# Volume per atom and minimum direct gap for crystals of two elements

The table below gives calculated volume per atom and minimum direct gap for 9 crystals of two elements, obtained with LAK as implemented in VASP.

```
crystal  structure  volume per atom (Å³)  minimum direct gap (eV)
SiO2          Pa-3                   7.4                      5.5
CO2         P6_422                   8.1                      7.2
AlN      rock salt                   8.2                      7.0
HfO2        Pca2_1                  11.3                      5.3
SiO2        P6_322                  15.5                      5.8
SiGe2        P-3m1                  22.8                      1.2
TiO2      P6_3/mmc                  24.8                      3.9
Na3Sb     P6_3/mmc                  29.2                      1.2
CsCl     rock salt                  42.2                      5.3
```

There is a broad tendency for a larger volume per atom to go with a smaller minimum direct gap. The trend does not hold for CsCl and SiGe2. Although CsCl has the larger volume per atom of the two (42.2 Å³ versus 22.8 Å³), its minimum direct gap of 5.3 eV is larger than that of SiGe2 (1.2 eV). The same holds for AlN compared with SiO2 (Pa-3): although the volume per atom of AlN (8.2 Å³) is larger than that of SiO2 (Pa-3) (7.4 Å³), the minimum direct gap of AlN is larger, at 7.0 eV against 5.5 eV. The values of volume per atom span from 7.4 Å³ (SiO2 (Pa-3)) up to 42.2 Å³ (CsCl). Splitting the table, the 5 crystals that contain oxygen average 13.4 Å³ in volume per atom, and the remainder 25.6 Å³.